The density of states near the Fermi level and distance to the site's neighbours of 17 silicon-doped crystals were calculated with PBEsol, using VASP, and are collected in the table.

```json
[
  {"crystal": "Ti3AlC", "crystal structure": "Pm-3m", "defect": "Si-doped, cell of 40 atoms", "DOS within 0.4 eV of the Fermi level (states/eV per atom)": 0.664, "mean distance to neighbours (Å)": 2.88},
  {"crystal": "Mo2C", "crystal structure": "Pbcn", "defect": "Si-doped, cell of 24 atoms", "DOS within 0.4 eV of the Fermi level (states/eV per atom)": 0.595, "mean distance to neighbours (Å)": 2.32},
  {"crystal": "V2AlC", "crystal structure": "P6_3/mmc", "defect": "Si-doped, cell of 32 atoms", "DOS within 0.4 eV of the Fermi level (states/eV per atom)": 0.547, "mean distance to neighbours (Å)": 2.77},
  {"crystal": "HfWO4", "crystal structure": "Cmmm", "defect": "Si-doped, cell of 24 atoms", "DOS within 0.4 eV of the Fermi level (states/eV per atom)": 0.505, "mean distance to neighbours (Å)": 1.82},
  {"crystal": "CaAl2", "crystal structure": "cubic Laves", "defect": "Si-doped, cell of 24 atoms", "DOS within 0.4 eV of the Fermi level (states/eV per atom)": 0.486, "mean distance to neighbours (Å)": 2.79},
  {"crystal": "SrMgCuSb2", "crystal structure": "P3m1", "defect": "Si-doped, cell of 30 atoms", "DOS within 0.4 eV of the Fermi level (states/eV per atom)": 0.477, "mean distance to neighbours (Å)": 2.55},
  {"crystal": "InAlSb2", "crystal structure": "Cm", "defect": "Si-doped, cell of 36 atoms", "DOS within 0.4 eV of the Fermi level (states/eV per atom)": 0.403, "mean distance to neighbours (Å)": 3.15},
  {"crystal": "Al3Ga", "crystal structure": "Cmmm", "defect": "Si-doped, cell of 32 atoms", "DOS within 0.4 eV of the Fermi level (states/eV per atom)": 0.393, "mean distance to neighbours (Å)": 2.84},
  {"crystal": "Al4CuPt", "crystal structure": "I422", "defect": "Si-doped, cell of 24 atoms", "DOS within 0.4 eV of the Fermi level (states/eV per atom)": 0.347, "mean distance to neighbours (Å)": 2.96},
  {"crystal": "NbAl10W", "crystal structure": "P312", "defect": "Si-doped, cell of 48 atoms", "DOS within 0.4 eV of the Fermi level (states/eV per atom)": 0.314, "mean distance to neighbours (Å)": 2.78},
  {"crystal": "HfAl3", "crystal structure": "I4/mmm", "defect": "Si-doped, cell of 32 atoms", "DOS within 0.4 eV of the Fermi level (states/eV per atom)": 0.282, "mean distance to neighbours (Å)": 2.86},
  {"crystal": "SrAl2GaAs", "crystal structure": "P3m1", "defect": "Si-doped, cell of 30 atoms", "DOS within 0.4 eV of the Fermi level (states/eV per atom)": 0.258, "mean distance to neighbours (Å)": 2.50},
  {"crystal": "Al10WMo", "crystal structure": "P312", "defect": "Si-doped, cell of 48 atoms", "DOS within 0.4 eV of the Fermi level (states/eV per atom)": 0.204, "mean distance to neighbours (Å)": 2.75},
  {"crystal": "AlBSbN", "crystal structure": "R3m", "defect": "Si-doped, cell of 28 atoms", "DOS within 0.4 eV of the Fermi level (states/eV per atom)": 0.187, "mean distance to neighbours (Å)": 1.88},
  {"crystal": "AlBSb2", "crystal structure": "R3m", "defect": "Si-doped, cell of 28 atoms", "DOS within 0.4 eV of the Fermi level (states/eV per atom)": 0.173, "mean distance to neighbours (Å)": 2.69},
  {"crystal": "Ga2InBi2Sb", "crystal structure": "P3m1", "defect": "Si-doped, cell of 24 atoms", "DOS within 0.4 eV of the Fermi level (states/eV per atom)": 0.155, "mean distance to neighbours (Å)": 2.74},
  {"crystal": "Al4SbAs2N", "crystal structure": "Pmm2", "defect": "Si-doped, cell of 32 atoms", "DOS within 0.4 eV of the Fermi level (states/eV per atom)": 0.136, "mean distance to neighbours (Å)": 2.38}
]
```

Si-doped InAlSb2 has the largest distance to the site's neighbours in the table (3.15 Å) and Si-doped HfWO4 the smallest (1.82 Å). In this table the density of states near the Fermi level and the distance to the site's neighbours show no clear relation. Crystals that contain aluminium (13 of them) have an average distance to the site's neighbours of 2.71 Å, and the others one of 2.36 Å.